# Calculated ionisation energy and band gap of films with (010) faces

Calculations with PBEsol, carried out in VASP, provided the ionisation energy and band gap of the 13 films with (010) faces given in the table.

```
crystal,crystal structure,film,ionisation energy (eV),band gap (eV)
ZrTiO4(010),P2/c,5.1 Å,8.06,3.714
La2MgTiO6(010),P2_1/c,11.1 Å,5.79,2.924
TaNbO5(010),Cm,3.8 Å,6.76,2.748
GeTe2O6(010),P2_1/c,6.9 Å,6.67,2.597
Li2NbSbO6(010),Amm2,6.6 Å,7.83,2.270
MgCd2S3(010),Imm2,12.2 Å,6.32,2.012
SrSnO2(010),P2_1/m,8.9 Å,3.94,1.965
Al3Ga2As2P3(010),Cm,3.9 Å,5.70,1.887
Ca2PbO4(010),Pbam,4.9 Å,5.07,1.876
SiO2(010),Cc,13.1 Å,6.53,1.607
Y2Al4Ga3N9(010),–,"14 Å, Y at the surface",2.95,1.144
GaIn4As4P(010),Imm2,8.4 Å,4.89,0.762
SiGeP2(010),Cm,3.5 Å,5.05,0.530
```

In general, a higher ionisation energy is accompanied by a larger band gap. Counter to this tendency, the band gap of Li2NbSbO6(010) (2.270 eV) is smaller than that of La2MgTiO6(010) (2.924 eV), even though the ionisation energy of Li2NbSbO6(010) is higher (7.83 eV vs 5.79 eV). SiO2(010) and SrSnO2(010) constitute a further exception. The ionisation energy of SiO2(010) (6.53 eV) is higher than that of SrSnO2(010) (3.94 eV), but its band gap (1.607 eV) is smaller than that of SrSnO2(010) (1.965 eV). For Ca2PbO4(010) and SiGeP2(010), nearly identical ionisation energies (5.07 eV vs 5.05 eV) are accompanied by distinctly different band gaps (1.876 eV vs 0.530 eV).